### Crystals that contain indium and their volume per atom and density

For this table we took 8 crystals that contain indium and ran PBE+D3(BJ) calculations in VASP 6.6.1 to get their volume per atom and density. The mean atomic mass in the table was not a calculated result. It followed directly from the formula.

```
crystal    structure  volume per atom (Å³)  mean atomic mass (u)  density (g/cm³)
GaIn3AsP3         Pm                24.877                    73              4.9
InPN2           P3m1                13.854                    43              5.2
In4Se3S        P-3m1                28.711                    91              5.3
NbInSe2S2       P3m1                21.150                    72              5.6
In2SeS          P2/m                24.544                    85              5.8
In2IBrO2        P4mm                20.977                    78              6.2
Ga3InN4         P3m1                12.544                    48              6.3
InAuSe2         P3m1                27.977                   117              7.0
```

Of all the crystals, In4Se3S had the largest volume per atom, 28.711 Å³, and Ga3InN4 had the smallest volume per atom, 12.544 Å³. When we lined up volume per atom against mean atomic mass, the crystals with a larger volume per atom mostly had a higher mean atomic mass too, though not in every case. GaIn3AsP3 and In2SeS were among the cases that broke the trend. With 24.877 Å³, GaIn3AsP3 had a volume per atom that was larger than the 24.544 Å³ of In2SeS, and still its mean atomic mass of 73 u was lower than the 85 u of In2SeS.